**Calculated density and volume per atom of crystals of space group I4/m**

Using SevenNet at the SevenNet-l3i5 level, we obtain the density and volume per atom for 14 crystals of space group I4/m. The table below summarizes them. The calculations do not produce the mean atomic mass. We obtain it from the formula.

| crystal | density (g/cm³) | mean atomic mass (u) | volume per atom (Å³) |
|---|---|---|---|
| Ga2Te5 | 5.6 | 111.06 | 33.171 |
| Sn5TeS4 | 5.4 | 84.94 | 26.321 |
| CsRb2ScF6 | 3.6 | 46.28 | 21.616 |
| SnPbO3 | 6.9 | 74.78 | 17.936 |
| Sr2ZrRuO6 | 5.7 | 46.35 | 13.458 |
| MoTeO6 | 4.9 | 39.94 | 13.449 |
| Sr2HfRuO6 | 6.9 | 55.08 | 13.222 |
| Sr2MgWO6 | 6.2 | 47.94 | 12.909 |
| Sr2NiWO6 | 6.7 | 51.38 | 12.799 |
| Sr2TaGaO6 | 6.8 | 52.19 | 12.668 |
| Sr2TiRuO6 | 5.6 | 42.02 | 12.368 |
| Ta4C5 | 11.8 | 87.09 | 12.217 |
| Ni4Mo | 9.4 | 66.14 | 11.680 |
| ScHf4N5 | 11.8 | 82.90 | 11.634 |

The volume per atom spans a range from 11.634 Å³ for ScHf4N5 to 33.171 Å³ for Ga2Te5. Crystals with a larger volume per atom mostly have a lower density. SnPbO3 and Sr2TiRuO6 depart from the trend. With a volume per atom of 17.936 Å³, SnPbO3 exceeds Sr2TiRuO6 (12.368 Å³), yet the density of SnPbO3, 6.9 g/cm³, is higher than that of Sr2TiRuO6, 5.6 g/cm³. Although the atoms of SnPbO3 occupy more room than those of Sr2TiRuO6, SnPbO3 has the higher density. Its atoms are heavier on average, 74.78 u against 42.02 u, and this outweighs the larger volume per atom. In the series Sr2TiRuO6 12.368 Å³, Sr2ZrRuO6 13.458 Å³, Sr2HfRuO6 13.222 Å³, one element descends its group, and the volume per atom rises at some steps and falls at others.

Whether every crystal considered here can be made lies beyond what such calculations show. A few exist only on paper.